## Calculated band gaps for a set of crystals of two elements

Using PBE+D3 within PySCF 2.15.1, we calculated the band gaps of 12 crystals of two elements. The results are collected in the table. All calculations were performed on structures previously relaxed at the PBE+D3(BJ) level. The mean atomic mass listed in the table is derived from the composition rather than from the calculations.

```
crystal  structure  band gap (eV)  mean atomic mass (u)
BaI2     CdI2 type           3.50                   130
BaI2         P-62m           3.05                   130
SnS2        P6_3mc           0.97                    61
Se5S4           P1           0.94                    58
Bi2Se3        Pnma           0.87                   131
GaSe         P-6m2           0.74                    74
As2Se3        Pnma           0.57                    77
SnSe2    CdI2 type           0.28                    92
InTe         P-6m2           0.23                   121
AsP             C2           0.00                    53
Sb2Te3        R-3m           0.00                   125
Bi4Se3        C2/m           0.00                   153
```

A comparison of the mean atomic mass with the band gap yields no discernible pattern across this set. The mean atomic mass of BaI2 (CdI2 type) (130 u) is close to that of Bi2Se3 (131 u), whereas their band gap values, 3.50 eV and 0.87 eV, are distinctly different.